Crystals with the rock-salt structure: lattice parameter a, elastic constant C11 and formation energy

For 7 crystals with the rock-salt structure, the table reports the lattice parameter a, elastic constant C11 and formation energy. These are calculated values: SevenNet was used with SevenNet-0 throughout. The mean atomic mass needs no calculation. It is given by the formula of each crystal.

```
crystal   a (Å)  C11 (GPa)  formation energy (eV/atom)  mean atomic mass (u)
KCl      6.3717       32.4                      -2.036                  37.3
GeS      5.4481      167.6                      -0.145                  52.3
GeSe     5.7012      180.9                      -0.200                  75.8
InN      4.7110      236.3                       0.249                  64.4
GaN      4.2776      300.9                      -0.100                  41.9
TaGe     5.1799      371.7                      -0.136                 126.8
HfC      4.6503      540.9                      -1.002                  95.3
```

Of all crystals in the table, HfC has the highest elastic constant C11 (540.9 GPa) and KCl the lowest (32.4 GPa). In most cases, a crystal whose elastic constant C11 is higher has a lattice parameter a that is smaller, although there are exceptions. Compare GeSe with GeS. Although GeSe has the higher elastic constant C11 (180.9 GPa, against 167.6 GPa for GeS), its lattice parameter a of 5.7012 Å is larger than the 5.4481 Å of GeS.